# Computed lattice parameters a of selected crystals of space group Pa-3 that contain sulfur

The table below gives the lattice parameters a of 13 crystals of space group Pa-3 that contain sulfur, which I calculated with PET-OMAD-S in UPET. The mean atomic mass needs no calculation. I derived it from the formula of each crystal.

```json
[
  {"crystal": "MgS2", "a (Å)": 6.07, "mean atomic mass (u)": 29.5},
  {"crystal": "SiS2", "a (Å)": 5.69, "mean atomic mass (u)": 30.7},
  {"crystal": "TiS2", "a (Å)": 5.93, "mean atomic mass (u)": 37.3},
  {"crystal": "FeS2", "a (Å)": 5.33, "mean atomic mass (u)": 40.0},
  {"crystal": "CuS2", "a (Å)": 5.71, "mean atomic mass (u)": 42.6},
  {"crystal": "ZrS2", "a (Å)": 6.27, "mean atomic mass (u)": 51.8},
  {"crystal": "RuS2", "a (Å)": 5.58, "mean atomic mass (u)": 55.1},
  {"crystal": "RhS2", "a (Å)": 5.66, "mean atomic mass (u)": 55.7},
  {"crystal": "PdS2", "a (Å)": 5.86, "mean atomic mass (u)": 56.8},
  {"crystal": "CdS2", "a (Å)": 6.28, "mean atomic mass (u)": 58.8},
  {"crystal": "OsS2", "a (Å)": 5.60, "mean atomic mass (u)": 84.8},
  {"crystal": "IrS2", "a (Å)": 5.67, "mean atomic mass (u)": 85.4},
  {"crystal": "PtS2", "a (Å)": 5.81, "mean atomic mass (u)": 86.4}
]
```

For these crystals, mean atomic mass and lattice parameter a appear unrelated. I find the largest value of lattice parameter a for CdS2, 6.28 Å, and the smallest for FeS2, 5.33 Å.